**Calculated minimum direct gaps for crystals that contain aluminium**

Below are the minimum direct gaps for 16 crystals that contain aluminium, calculated with PBE as implemented in CP2K. The crystal structures were relaxed beforehand with PBEsol. The mean atomic mass column comes straight from the chemical formula rather than from the calculations.

| crystal | structure | mean atomic mass (u) | minimum direct gap (eV) |
|---|---|---|---|
| LaAlO3 | I4/mcm | 43 | 3.540 |
| LaMgAlO4 | I4mm | 36 | 2.632 |
| AlInBN3 | Cm | 32 | 1.812 |
| ScAlBi2O6 | C2/m | 59 | 1.811 |
| Al3GaAsP3 | Cm | 40 | 1.765 |
| Al5In3N8 | Pm | 37 | 1.703 |
| YAl3In2N6 | Cm | 40 | 1.675 |
| Sc2AlGaN4 | C2/m | 30 | 1.651 |
| GaAlP2 | I-42d | 40 | 1.647 |
| CaAlTlN2 | Cm | 60 | 1.446 |
| AlInAsP | R3m | 62 | 1.274 |
| Y2ScAlN4 | R3m | 38 | 1.115 |
| YAlIn2N4 | Pm | 50 | 1.055 |
| Y2AlBN4 | Pm | 34 | 0.615 |
| YScAlN3 | Cmmm | 34 | 0.437 |
| Sc3Al2N5 | I4/mmm | 26 | 0.304 |

The mean atomic mass does not follow the minimum direct gap in any clear way in this set. For AlInBN3 and ScAlBi2O6 the minimum direct gap is practically the same (1.812 eV and 1.811 eV), whereas the mean atomic mass comes out at 32 u and 59 u respectively.